### Calculated maximum atomic spin moments of crystals of space group C2

The table below lists the maximum atomic spin moments of 13 crystals of space group C2, calculated at the r2SCAN level with VASP 6.6.1. All structures were first relaxed at the PBE+U level. The mean atomic mass is not a calculated result: it follows directly from the chemical formula.

```
crystal      max. spin moment of an atom (μB)  mean atomic mass (u)
SrMnGaF7                                  4.6                  34.5
La8Mn4O17                                 4.4                  55.3
Mn6O5F7                                   4.0                  30.1
Li4Mn3AlO8                                3.7                  21.7
CaYFe4O7                                  3.7                  35.7
Sr6Y2Cr4O15                               2.8                  42.6
La3CrAl5O14                               2.1                  36.0
Li5NiSi2O8                                2.0                  17.3
Na2Ni2O3F2                                1.8                  27.7
Li4NiTeO6                                 1.7                  25.8
Rb2VMo3O12                                0.9                  39.0
La4V6O19                                  0.9                  40.2
NaLi3V4O12                                0.0                  22.0
```

In this table there is no clear relationship between mean atomic mass and maximum atomic spin moment. The mean atomic mass hardly differs between Li4Mn3AlO8 and NaLi3V4O12 (21.7 u, 22.0 u), whereas the maximum atomic spin moment does (3.7 μB, 0.0 μB).